Point defects in crystals that contain barium: distance to the site's neighbours and density of states near the Fermi level

This update covers 8 point defects in crystals that contain barium, with the distance to the site's neighbours and density of states near the Fermi level of each calculated with PBEsol in VASP 6.6.1.

| crystal | crystal structure | defect | mean distance to neighbours (Å) | DOS within 0.4 eV of the Fermi level (states/eV per atom) |
|---|---|---|---|---|
| BaMg2Zn2Si3 | P-4m2 | Cs-doped, cell of 32 atoms | 3.43 | 0.2 |
| KBaNa4 | P-6m2 | 12.5% Hf | 3.52 | 1.0 |
| BaLaCuBO5 | P4bm | In-doped, cell of 36 atoms | 2.07 | 0.0 |
| Ba2Bi | I4/mmm | 25% Sn | 3.66 | 0.6 |
| BaBiO3 | C2/m | 25% Pb | 2.21 | 0.1 |
| BaRu2As2 | I4/mmm | 25% Zn | 2.50 | 0.5 |
| BaMoO3 | cubic perovskite | 8.33% N | 1.90 | 0.3 |
| Ba2LiOsO6 | Fm-3m | 16.7% S | 2.30 | 0.5 |

Where the density of states near the Fermi level is higher, the distance to the site's neighbours is usually larger too. A case that breaks the pattern is BaMoO3 with 8.33% N next to BaBiO3 with 25% Pb. Its density of states near the Fermi level is higher, 0.3 states/eV per atom compared with 0.1 states/eV per atom, and still its distance to the site's neighbours is smaller, 1.90 Å compared with 2.21 Å. KBaNa4 with 12.5% Hf comes out on top for density of states near the Fermi level with 1.0 states/eV per atom, while In-doped BaLaCuBO5 sits at the bottom with 0.0 states/eV per atom.